Listed here are density of states near the Fermi level and net spin moment per atom for 7 films with (101) faces. They were obtained from calculations with VASP 6.6.1 at the r2SCAN level. The crystal structures had been relaxed with PBE before these calculations.

\begin{tabular}{lrrrr}
\hline
crystal & crystal structure & film & DOS within 0.2 eV of the Fermi level (states/eV per atom) & net moment per atom (μB) \\
\hline
CaFe2AsP(101) & – & 7 Å, As at the surface & 0.6 & 0.879 \\
KNi2S2(101) & I4/mmm & 11.0 Å & 0.6 & 0.387 \\
CaCo2As2(101) & I4/mmm & 3.7 Å & 0.6 & 0.583 \\
CaFe2SbP(101) & – & 7 Å, Sb at the surface & 0.6 & 0.924 \\
SrFe2BiAs(101) & – & 8 Å, Bi at the surface & 0.5 & 1.074 \\
SrFe2As2(101) & I4/mmm & 11.3 Å & 0.5 & 1.073 \\
SrCo2As2(101) & I4/mmm & 3.8 Å & 0.6 & 0.653 \\
\hline
\end{tabular}

The net spin moment per atom and the density of states near the Fermi level broadly move in opposite directions: a larger net spin moment per atom usually comes with a lower density of states near the Fermi level. The net spin moment per atom ranges from 0.387 μB for KNi2S2(101) to 1.074 μB for SrFe2BiAs(101). The mean net spin moment per atom is 0.988 μB over the 4 crystals that contain iron and 0.541 μB over all other entries.